### A table of crystals that contain oxygen and their band gap, mean nearest-neighbour distance and density

For a first look at crystals that contain oxygen, the table shows the band gap, mean nearest-neighbour distance and density of 15 of them, as calculated with PBEsol in VASP 6.6.1.

| crystal | structure | band gap (eV) | mean nearest-neighbour distance (Å) | density (g/cm³) |
|---|---|---|---|---|
| SiO2 | P2_1 | 5.6 | 1.6152 | 2.2 |
| CaMgO4 | P2_1/c | 3.4 | 1.7175 | 3.2 |
| ZrGe3O8 | Pm | 3.0 | 1.8133 | 4.5 |
| HfMo2O8 | C2/c | 2.9 | 1.8276 | 5.9 |
| CuSiO3 | R32 | 0.0 | 1.8292 | 5.3 |
| Hf2SiPbO8 | I-4m2 | 2.1 | 1.8787 | 8.2 |
| Li2VCo3O8 | R-3m | 0.3 | 1.8920 | 4.9 |
| Na4I3BrO12 | R3 | 3.8 | 1.9100 | 4.0 |
| MgCu7O8 | Pm | 0.0 | 1.9265 | 5.5 |
| CuHgO | Cmme | 0.0 | 1.9984 | 8.8 |
| TaPb2BiO6 | Pmna | 0.0 | 2.1515 | 9.9 |
| HfSnO4 | P4/mmm | 0.8 | 2.1870 | 9.3 |
| BaHfSnPbO6 | P4/mmm | 2.1 | 2.2190 | 8.8 |
| Zr3HfSi4O4 | I4mm | 0.0 | 2.2269 | 6.7 |
| In3IO4 | P4/mmm | 0.0 | 2.3110 | 6.7 |

The mean nearest-neighbour distance runs from 1.6152 Å for SiO2 up to 2.3110 Å for In3IO4. There is a tendency here: a higher density usually goes along with a larger mean nearest-neighbour distance. HfMo2O8 and Na4I3BrO12 go against this. With 5.9 g/cm³, HfMo2O8 has the higher density (for Na4I3BrO12 it is 4.0 g/cm³), but the mean nearest-neighbour distance of HfMo2O8, 1.8276 Å, is smaller than that of Na4I3BrO12, 1.9100 Å.

With PBEsol, calculated band gaps are usually smaller than the measured ones.